Calculations with PET-OMat-S in UPET supplied the mean nearest-neighbour distance and surface energy shown here for 11 films that contain silicon.

| crystal | crystal structure | film | mean nearest-neighbour distance (Å) | surface energy (J/m²) |
|---|---|---|---|---|
| Zr3Si2(100) | P4/mbm | 3.6 Å | 2.6326 | 2.201 |
| NbReSi4(100) | C2/m | 15.8 Å | 2.5657 | 1.808 |
| HfNiSiGe(100) | Pmn2_1 | 7.8 Å | 2.4510 | 1.288 |
| Pt2Si(100) | I4/mmm | 7.9 Å | 2.4548 | 1.451 |
| W3Si5Ge(010) | Fmm2 | 6.9 Å | 2.5657 | 2.118 |
| CeFeNiSi(001) | Cmcm | 8.0 Å | 2.3979 | 1.637 |
| SiPbC2(11-20) | P3m1 | 6.8 Å | 1.9871 | 0.971 |
| Si2C(10-10) | P-3m1 | 8.3 Å | 1.8865 | 1.341 |
| ZnSiP2(11-20) | P3m1 | 9.5 Å | 2.2451 | 0.479 |
| Si3Ge4C(010) | Cm | 3.8 Å | 2.1109 | 0.671 |
| WSiGe(100) | Cmcm | 6.9 Å | 2.5833 | 1.739 |

In general, a larger mean nearest-neighbour distance goes with a higher surface energy in this table. ZnSiP2(11-20) and Si2C(10-10) run against this tendency: ZnSiP2(11-20) has the larger mean nearest-neighbour distance of the two (2.2451 Å against 1.8865 Å), yet its surface energy is lower (0.479 J/m² against 1.341 J/m²). Among all entries, Zr3Si2(100) shows the largest mean nearest-neighbour distance (2.6326 Å) and Si2C(10-10) the smallest (1.8865 Å).